Here are 11 crystals of space group R-3m, each with its elastic constant C12, elastic constant C13, elastic constant C11 and maximum zone-centre phonon frequency without LO shift. The numbers come from calculations with PET-OMat-S, run in UPET 0.3.1.

```
crystal     C12 (GPa)  C13 (GPa)  C11 (GPa)  max. phonon at Γ, no LO shift (cm⁻¹)
In2AsP          37.56       45.2         97                                   180
Zn6GaBi         45.07       42.2         64                                   162
Y4InAgHg2       46.36       36.4         95                                   137
AlCo3SnS2       64.16       54.3        219                                   437
Sc3N2           70.39       36.6        265                                   521
SiC             97.87      −81.4        495                                   952
Ta2Nb2WSi5      99.90      139.1        218                                   382
CoNi2Cu        124.88       99.6        323                                   289
YGaN2          134.09       87.2        286                                   558
Co3Ni3Cu2      146.45       91.7        313                                   264
Hf2W2C3        157.22      158.0        403                                   659
```

Crystals with a higher elastic constant C11 tend to have a higher maximum zone-centre phonon frequency without LO shift as well. Compare CoNi2Cu with Sc3N2. The elastic constant C11 is 323 GPa for CoNi2Cu and 265 GPa for Sc3N2. The maximum zone-centre phonon frequency without LO shift is 289 cm⁻¹ for CoNi2Cu and 521 cm⁻¹ for Sc3N2. So CoNi2Cu has the higher elastic constant C11 but the lower maximum zone-centre phonon frequency without LO shift. The maximum zone-centre phonon frequency without LO shift spans a range from 137 cm⁻¹ for Y4InAgHg2 to 952 cm⁻¹ for SiC.